# Calculated maximum gap near the Fermi level and change in volume per atom of indium-doped crystals

This table holds the maximum gap near the Fermi level and change in volume per atom for 9 indium-doped crystals. None of it is measured: the numbers were computed with PBE, using VASP 6.6.1.

```
crystal    crystal structure                      defect  max. gap near the Fermi level (eV)  change in volume (%)
SiC                   P6_3mc  In-doped, cell of 48 atoms                                1.55                   2.1
MgZn3O4                I-42m  In-doped, cell of 32 atoms                                0.98                   2.6
Ba2ZrSnO6              Fm-3m  In-doped, cell of 40 atoms                                2.92                   0.8
Si                   diamond  In-doped, cell of 32 atoms                                0.46                   1.8
SnSiO4                    P2  In-doped, cell of 36 atoms                                2.47                   0.9
LiSi2N3               Cmc2_1  In-doped, cell of 36 atoms                                4.21                   4.0
Al2GaN3                 P3m1  In-doped, cell of 48 atoms                                2.53                   1.5
BaZrO3      cubic perovskite  In-doped, cell of 40 atoms                                3.33                   0.6
ZrTiSn2O6                R3m  In-doped, cell of 40 atoms                                2.04                   0.4
```

The largest change in volume per atom belongs to In-doped LiSi2N3, with 4.0 %, and the smallest change in volume per atom to In-doped ZrTiSn2O6, with 0.4 %. Plotting the maximum gap near the Fermi level against the change in volume per atom for this set gives no clear pattern. Split the table in two: the 3 crystals that contain zirconium average 0.6 % in change in volume per atom, and the rest average 2.1 %.